Calculated maximum atomic spin moment and maximum gap near the Fermi level of point defects in crystals that contain phosphorus

The table lists the maximum atomic spin moment and maximum gap near the Fermi level of 11 point defects in crystals that contain phosphorus, calculated with HSE06 in VASP 6.6.1. The crystal structures were relaxed beforehand with PBE.

```
crystal,crystal structure,defect,max. spin moment of an atom (μB),max. gap near the Fermi level (eV)
Cs2Rb2PCl,R-3m,"S-doped, cell of 24 atoms",0.14,0.3
Al4P3N,P-43m,"Ge-doped, cell of 32 atoms",0.28,0.6
Al3As2P,Cm,"P interstitial, cell of 37 atoms",0.15,0.6
GaInP2,Cm,"P interstitial, cell of 37 atoms",0.16,0.6
GaInAsP,P3m1,"As-on-In antisite, cell of 36 atoms",0.00,0.7
InP,wurtzite,5.56% Ge,0.14,0.8
In4As3P,P-43m,"P vacancy, cell of 31 atoms",0.02,0.9
Ga5InP6,Cm,"Ga vacancy (site 4 of 5), cell of 23 atoms",0.19,1.0
Al5AsP4,R3m,6.67% Ge,0.13,1.4
AlP,zinc blende,"Hg-doped, cell of 54 atoms",0.08,1.7
Pt3PO4F3,R3,25% N,0.26,2.1
```

In this table there is no clear relation between the maximum gap near the Fermi level and the maximum atomic spin moment. In terms of maximum gap near the Fermi level, Pt3PO4F3 with 25% N comes top with 2.1 eV and S-doped Cs2Rb2PCl bottom with 0.3 eV.